The following table reports calculated values of the mean nearest-neighbour distance, density and formation energy for 9 crystals of 5 elements, obtained at the LDA level in SIESTA.

| crystal | mean nearest-neighbour distance (Å) | density (g/cm³) | formation energy (eV/atom) |
|---|---|---|---|
| MgGa2In2CdO8 (Cm) | 1.999 | 6.24 | −2.10 |
| Mg4Si2GeSnN8 (P1) | 1.849 | 4.10 | −1.26 |
| ZnCu2SnSe2S2 (Fmm2) | 2.324 | 5.30 | −0.39 |
| ZnCu2GeSe2S2 (Fmm2) | 2.292 | 5.14 | −0.38 |
| ZnCu2PbSe2S2 (Fmm2) | 2.344 | 5.97 | −0.31 |
| LiInBi4Sb4Te14 (P2/m) | 2.997 | 7.26 | −0.24 |
| GeSn2Te3SeS2 (P3m1) | 2.801 | 6.23 | −0.19 |
| Ni8Cu2Ag2SnSb3 (I4/mmm) | 2.549 | 10.10 | −0.01 |
| Zn2SnPbSb2As2 (C2) | 2.542 | 6.29 | 0.05 |

The data suggest that the mean nearest-neighbour distance is generally larger in crystals whose formation energy is higher. A counterexample is provided by Zn2SnPbSb2As2, whose formation energy is higher than that of LiInBi4Sb4Te14 (0.05 eV/atom against −0.24 eV/atom) while its mean nearest-neighbour distance is smaller (2.542 Å against 2.997 Å). Averaged over the 3 crystals that contain antimony, the formation energy is −0.07 eV/atom, while the other crystals average −0.77 eV/atom. It should be kept in mind that such calculations cannot establish whether every one of these crystals can actually be made, and some are known only on paper.